# Density and volume per atom of crystals of space group P6_3/mmc

The density and volume per atom of 9 crystals of space group P6_3/mmc are tabulated below. I obtained them from calculations with MACE-MPA-0, carried out in MACE. Unlike the calculated columns, the mean atomic mass needs nothing beyond the formula.

```
crystal  density (g/cm³)  mean atomic mass (u)  volume per atom (Å³)
CuTe                 6.2                  95.6                25.721
YAuO2                7.7                  79.5                17.088
YCuO2                4.8                  46.1                15.880
InCoNi               9.1                  77.5                14.089
ScAuSn               9.6                 120.2                20.852
LiAgSn               6.5                  77.8                20.037
CaCuSb               5.3                  75.1                23.603
ZrZn3                7.2                  71.8                16.551
YAgO2                5.5                  57.2                17.183
```

Of all entries, ScAuSn shows the highest density (9.6 g/cm³), while YCuO2 shows the lowest density (4.8 g/cm³). Sorting the table by density puts most crystals in a similar order by mean atomic mass, so a higher density usually means a higher mean atomic mass. I find that InCoNi and CuTe break the tendency. InCoNi has the higher density (9.1 g/cm³ to 6.2 g/cm³), while its mean atomic mass, 77.5 u, is lower than that of CuTe, 95.6 u. I attribute the lower density of CuTe to volume per atom alone. At 25.721 Å³ against 14.089 Å³ for InCoNi, the extra room more than offsets the heavier atoms. The density goes up step by step in YCuO2 4.8 g/cm³, YAgO2 5.5 g/cm³, YAuO2 7.7 g/cm³, as one element is exchanged for the element below it in the same group.